The table below lists the outward shift of the neighbours and gap between filled and empty levels of 11 oxygen vacancies in crystals that contain oxygen. All values were calculated with PBE in the unnamed plane-wave code.

| crystal | crystal structure | defect | mean outward shift of neighbours (Å) | gap between filled and empty levels (eV) |
|---|---|---|---|---|
| LiHO | – | O vacancy, sheet, cell of 23 atoms | -1.054 | 3.34 |
| Sr3As2O8 | R-3m | O vacancy (2-fold site), cell of 51 atoms | -0.256 | 3.17 |
| Mg2SiO4 | spinel | O vacancy, cell of 55 atoms | -0.082 | 3.02 |
| HfGeO4 | I4_1/a | O vacancy, cell of 23 atoms | -0.318 | 2.76 |
| La4Ti5Te3O24 | P1 | O vacancy (site 22 of 24), cell of 35 atoms | 0.107 | 2.22 |
| MgZn7O8 | Pm | O vacancy (site 3 of 8), cell of 31 atoms | -0.157 | 1.23 |
| YAlO3 | R32 | O vacancy (next to 2 Al and 2 Y), cell of 39 atoms | -0.060 | 1.22 |
| Zr3Hf3N4O6 | Cm | O vacancy (site 2 of 6), cell of 31 atoms | 0.013 | 0.82 |
| ZnRh2O4 | spinel | O vacancy, cell of 55 atoms | -0.151 | 0.69 |
| ZrTi2Pb3O9 | Cmm2 | O vacancy (next to 1 Ti), cell of 29 atoms | 0.127 | 0.62 |
| WO3 | P4/nmm | O vacancy (next to 2 W), cell of 31 atoms | 0.209 | 0.00 |

The outward shift of the neighbours and the gap between filled and empty levels broadly run in opposite directions. Compare the O vacancy in La4Ti5Te3O24 with the O vacancy in ZnRh2O4. The outward shift of the neighbours is 0.107 Å for the O vacancy in La4Ti5Te3O24 and -0.151 Å for the O vacancy in ZnRh2O4. The gap between filled and empty levels, however, is 2.22 eV for the O vacancy in La4Ti5Te3O24 and 0.69 eV for the O vacancy in ZnRh2O4, so it is larger for the O vacancy in La4Ti5Te3O24. The tendency also fails for the O vacancy in Mg2SiO4 and the O vacancy in MgZn7O8. The outward shift of the neighbours is larger for the O vacancy in Mg2SiO4 (-0.082 Å) than for the O vacancy in MgZn7O8 (-0.157 Å). The gap between filled and empty levels, by contrast, is larger for the O vacancy in Mg2SiO4 (3.02 eV) than for the O vacancy in MgZn7O8 (1.23 eV). Of all crystals in the table, the O vacancy in LiHO has the largest gap between filled and empty levels, at 3.34 eV. The smallest gap between filled and empty levels belongs to the O vacancy in WO3, at 0.00 eV.